## Results for tungsten vacancies: outward shift of the neighbours and maximum shift of a host atom

For 15 tungsten vacancies, the outward shift of the neighbours and maximum shift of a host atom were calculated with GFN1-xTB using tblite 0.8.0. The results are collected in the following table.

```
crystal,crystal structure,defect,mean outward shift of neighbours (Å),max. shift of a host atom (Å)
WSe2,P6_3/mmc,"W vacancy, −4.5% biaxial strain in the (0001) plane, cell of 23 atoms",-0.166,0.18
NbWSeS3,–,"W vacancy, sheet, cell of 35 atoms",-0.077,0.43
W2SeS3,P-6m2,"W vacancy (site 2 of 3), cell of 35 atoms",-0.062,0.11
W4TeS7,P3m1,"W vacancy (site 3 of 4), cell of 35 atoms",-0.033,0.31
W4SeS7,Cm,"W vacancy (site 4 of 4), cell of 23 atoms",-0.006,0.36
W,bcc,"W vacancy, cell of 31 atoms",-0.005,0.05
W2Mo2TeSe7,P3m1,"W vacancy (next to 6 Se), cell of 35 atoms",0.003,0.05
W3SeS5,–,"W vacancy (next to 5 S and 1 Se), sheet, cell of 26 atoms",0.005,0.08
W4Se3S5,Cm,"W vacancy (site 1 of 4), cell of 23 atoms",0.015,0.47
Ti3WC4,R-3m,"W vacancy, cell of 31 atoms",0.017,0.04
WMoS4,P-6m2,"W vacancy, +2% biaxial strain in the (0001) plane, cell of 23 atoms",0.021,0.10
W3MoSe6S2,Pm,"W vacancy (site 1 of 3), cell of 23 atoms",0.023,0.50
W3MoSe7S,P3m1,"W vacancy (site 3 of 3), cell of 35 atoms",0.028,0.13
WSeS,C2/m,"W vacancy (site 1 of 2), cell of 23 atoms",0.029,0.50
WMoSeS3,P3m1,"W vacancy, cell of 23 atoms",0.038,0.11
```

Sorting the crystals by maximum shift of a host atom does not bring out any consistent trend in the outward shift of the neighbours.